### Overview of mean nearest-neighbour distance, density, Fermi velocity and formation energy in crystals of space group P3m1

For 6 crystals of space group P3m1, the mean nearest-neighbour distance, density, Fermi velocity and formation energy were calculated with PBE using GPAW, and the results are given below.

```
crystal	mean nearest-neighbour distance (Å)	density (g/cm³)	mean Fermi velocity (×10⁵ m/s)	formation energy (eV/atom)
RuWC2	1.9821	10.35	2.958	0.53
InCo2Cu	2.5515	8.61	2.940	0.36
GaInBiAs	2.6881	6.18	3.268	-0.03
AlCuAg2	2.6677	8.00	10.294	-0.04
MnZnTeSe	2.7577	6.20	3.620	-0.20
NbCrC	2.0497	7.24	3.683	-0.27
```

The mean nearest-neighbour distance ranges from 1.9821 Å for RuWC2 to 2.7577 Å for MnZnTeSe. The mean nearest-neighbour distance generally runs against the density: a higher density mostly comes with a smaller mean nearest-neighbour distance. The tendency does not hold for InCo2Cu and NbCrC. With 8.61 g/cm³ against 7.24 g/cm³, InCo2Cu leads in density, while its mean nearest-neighbour distance of 2.5515 Å is larger than the 2.0497 Å of NbCrC. PBE usually overestimates volumes slightly, so the resulting densities are slightly too low.